Notes on maximum zone-centre phonon frequency without LO shift and lattice parameter a in crystals of space group P6_3mc that contain carbon

Table of maximum zone-centre phonon frequency without LO shift and lattice parameter a, calculated with PET-MAD-S 1.6 in UPET, covering 7 crystals of space group P6_3mc that contain carbon.

```
crystal    max. phonon at Γ, no LO shift (cm⁻¹)  a (Å)
VSiC2                                     797.6   3.11
TaSiC2                                    779.9   3.24
NbSiC2                                    766.0   3.19
MoSiC2                                    764.4   3.11
TaGeC2                                    701.1   3.31
HfTiC2                                    688.5   3.69
Ti2TaSiC2                                 629.3   3.11
```

VSiC2 has the highest maximum zone-centre phonon frequency without LO shift, at 797.6 cm⁻¹. Ti2TaSiC2 has the lowest, at 629.3 cm⁻¹. Between the maximum zone-centre phonon frequency without LO shift and the lattice parameter a there is no clear connection in this set. Split by whether they contain tantalum: 3 crystals do, with a mean maximum zone-centre phonon frequency without LO shift of 703.4 cm⁻¹, and the rest average 754.1 cm⁻¹.